**Effective hole mass, volume per atom, Poisson's ratio and shear modulus computed for a set of crystals that contain molybdenum**

The effective hole mass, volume per atom, Poisson's ratio and shear modulus of 8 crystals that contain molybdenum were computed at the LDA level with CP2K. The table below collects the results.

| crystal | structure | hole mass (mₑ) | volume per atom (Å³) | Poisson's ratio | shear modulus (GPa) |
|---|---|---|---|---|---|
| MoSe2 | P6_3/mmc | 0.865 | 19.7 | 0.2086 | 37.97 |
| Mo2Te3Se | P-3m1 | 1.283 | 23.4 | 0.2078 | 33.77 |
| Mo4Te7Se | P3m1 | 1.220 | 24.1 | 0.2058 | 33.27 |
| MoS2 | P6_3/mmc | 0.663 | 16.9 | 0.2171 | 48.73 |
| MoTeSe | P6_3mc | 0.968 | 22.0 | 0.2083 | 36.27 |
| MoSeS | R3m | 0.726 | 18.1 | 0.2233 | 41.98 |
| Mo2TeSeS2 | R3m | 0.822 | 19.3 | 0.2322 | 40.20 |
| MoTe2 | P6_3/mmc | 1.201 | 24.8 | 0.2030 | 32.80 |

The calculated shear modulus was highest for MoS2 (48.73 GPa) and lowest for MoTe2 (32.80 GPa). The order of the crystals by volume per atom was the exact reverse of their order by shear modulus. The mean shear modulus was 43.64 GPa for the 3 crystals that contain sulfur, and 34.82 GPa for the rest.